For 12 crystals of space group I-4 that contain oxygen, the band gap and volume per atom were calculated with PBEsol, using VASP, and the results are collected in the table.

| crystal | band gap (eV) | volume per atom (Å³) |
|---|---|---|
| RbKTc2O8 | 3.5 | 17.66 |
| KLaZrSnO6 | 3.8 | 13.46 |
| ZrSi2GeO8 | 2.4 | 9.40 |
| RbLaAu4O8 | 1.5 | 14.35 |
| Al4As3PO16 | 4.4 | 16.31 |
| Y2WSiO8 | 2.9 | 11.47 |
| AgSnBO4 | 0.5 | 13.20 |
| BaCaMo2O8 | 3.6 | 14.59 |
| NaLaAu4O8 | 1.5 | 13.39 |
| KLaAu4O8 | 1.5 | 13.99 |
| Zr2TiGeO8 | 3.2 | 10.52 |
| Na4VO4 | 0.0 | 17.72 |

Between the band gap and the volume per atom, no consistent trend can be seen here. For the 3 crystals that contain gold, the band gap averages 1.5 eV. The others average 2.7 eV. Of all crystals in the table, Al4As3PO16 has the largest band gap, at 4.4 eV, and Na4VO4 the smallest, at 0.0 eV.